### Table of Poisson's ratio and density for crystals that contain aluminium

For 10 crystals that contain aluminium I calculated the Poisson's ratio and density with PBE+D3(BJ), using CP2K, and collected the results below.

| crystal | Poisson's ratio | density (g/cm³) |
|---|---|---|
| Al2PN (P-4m2) | 0.277 | 2.80 |
| Al2SeS (P-6m2) | 0.256 | 3.01 |
| AlN (zinc blende) | 0.240 | 3.27 |
| Al3As2N (I-4m2) | 0.278 | 3.83 |
| MgAlSe2I (P2/m) | 0.313 | 4.10 |
| Al4Sb3As (P-43m) | 0.263 | 4.13 |
| AlBSbN (R3m) | 0.272 | 4.97 |
| AlGaIn2Sb4 (I-42m) | 0.274 | 5.25 |
| AlInB2Sb4 (P-4m2) | 0.280 | 5.48 |
| Al2GaInO6 (R3) | 0.267 | 5.63 |

Al2GaInO6 has the highest density in the table at 5.63 g/cm³, and Al2PN the lowest at 2.80 g/cm³. I don't see any clear relation between Poisson's ratio and density in this table. Averaged over the 3 crystals that contain indium, the density is 5.45 g/cm³. For the rest it is 3.73 g/cm³.